The following table collects the distance to the site's neighbours and substitution energy for 8 platinum-doped crystals. Every entry comes from a calculation with r2SCAN in the unnamed code.

| crystal | crystal structure | defect | mean distance to neighbours (Å) | substitution energy (eV) |
|---|---|---|---|---|
| Nb | bcc | Pt-doped, cell of 32 atoms | 2.851 | -1.9 |
| In3Ni2 | P-3m1 | Pt-doped, cell of 30 atoms | 2.819 | -0.8 |
| IrRu | Cm | Pt-doped, cell of 30 atoms | 2.732 | 0.4 |
| Cr3Ir | Pm-3n | Pt-doped, cell of 32 atoms | 2.602 | 0.3 |
| AlNi | CsCl type | Pt-doped, cell of 32 atoms | 2.579 | 0.7 |
| Ni3Si | Cu3Au type | Pt-doped, cell of 32 atoms | 2.526 | 0.1 |
| NbN | NiAs type | Pt-doped, cell of 36 atoms | 2.380 | 5.4 |
| TiO2 | I4_1/amd | Pt-doped, cell of 30 atoms | 1.990 | 9.2 |

In most rows, the substitution energy is lower when the distance to the site's neighbours is larger. This is a tendency rather than a strict rule. An exception appears with Pt-doped IrRu and Pt-doped Ni3Si. Although Pt-doped IrRu has the larger distance to the site's neighbours (2.732 Å against 2.526 Å), its substitution energy of 0.4 eV is higher than the 0.1 eV of Pt-doped Ni3Si. If we sort by substitution energy, Pt-doped TiO2 comes out on top with 9.2 eV and Pt-doped Nb ends up last with -1.9 eV.